## Mean nearest-neighbour distance and density computed for crystals of space group P4/mmm

The table below lists the mean nearest-neighbour distance and density of 9 crystals of space group P4/mmm, calculated with SevenNet-l3i5 in SevenNet 0.13.0. The mean atomic mass listed in the table follows from the composition and requires no calculation.

```
crystal    mean nearest-neighbour distance (Å)  mean atomic mass (u)  density (g/cm³)
LaSiB12                                 1.8626                    21              3.4
Ca2TiRuO6                               2.1005                    33              4.5
VMoN2                                   2.1109                    44              7.6
MgCdS2                                  2.6960                    50              4.2
FeCu                                    2.4821                    60              8.3
FeCu3                                   2.5033                    62              8.6
CuPtS2                                  2.4790                    81              8.4
HfVNi2                                  2.5876                    87             10.2
InAuAs2                                 2.6674                   115              9.0
```

- Of all entries, MgCdS2 shows the largest mean nearest-neighbour distance, 2.6960 Å, and LaSiB12 the smallest, 1.8626 Å.
- In general, a larger mean nearest-neighbour distance is accompanied by a higher mean atomic mass.
- One departure from the trend involves MgCdS2 and CuPtS2: MgCdS2 has the larger mean nearest-neighbour distance of the two (2.6960 Å versus 2.4790 Å) but the lower mean atomic mass (50 u versus 81 u).
- Comparable values of the mean nearest-neighbour distance (2.6960 Å for MgCdS2, 2.6674 Å for InAuAs2) are accompanied by distinctly different values of the mean atomic mass (50 u and 115 u).